**On the band gaps of crystals that contain sulfur**

The table below lists the band gaps of 12 crystals that contain sulfur, which I calculated with mBJ in VASP 6.6.1. Before these calculations, the structures had been relaxed with another method, namely rev-vdW-DF2. Unlike the other values, the mean atomic mass follows from the chemical formula and not from the calculations.

| crystal | structure | mean atomic mass (u) | band gap (eV) |
|---|---|---|---|
| Ge3SO6 | P2_1/m | 35 | 4.06 |
| Pb3SO6 | P2_1/m | 75 | 3.66 |
| Cd3SO6 | P2_1/m | 47 | 2.12 |
| MnPS3 | C2/m | 36 | 1.84 |
| GeSnS4 | P-3m1 | 53 | 1.39 |
| WMo3S8 | Imm2 | 61 | 1.13 |
| GeSnS2 | Pma2 | 64 | 1.01 |
| Pb8Se5S3 | Pm | 134 | 0.94 |
| Ge2TeS | R3m | 76 | 0.79 |
| SnS | Cmcm | 75 | 0.65 |
| GeSnS2 | P4mm | 64 | 0.61 |
| WMoTe3S | P3m1 | 116 | 0.60 |

As a rough rule, the larger the band gap, the lower the mean atomic mass, with some exceptions. I would point to Pb3SO6 and WMo3S8 as a case that goes against this. Although Pb3SO6 has the larger band gap (3.66 eV, compared with 1.13 eV), its mean atomic mass (75 u) is higher than that of WMo3S8 (61 u). With 0.61 eV and 0.60 eV, GeSnS2 (P4mm) and WMoTe3S are almost equal in band gap. Their mean atomic mass, however, is 64 u and 116 u. Of the crystals in the table, 3 contain oxygen. Their mean band gap is 3.28 eV, against 1.00 eV for the remaining ones.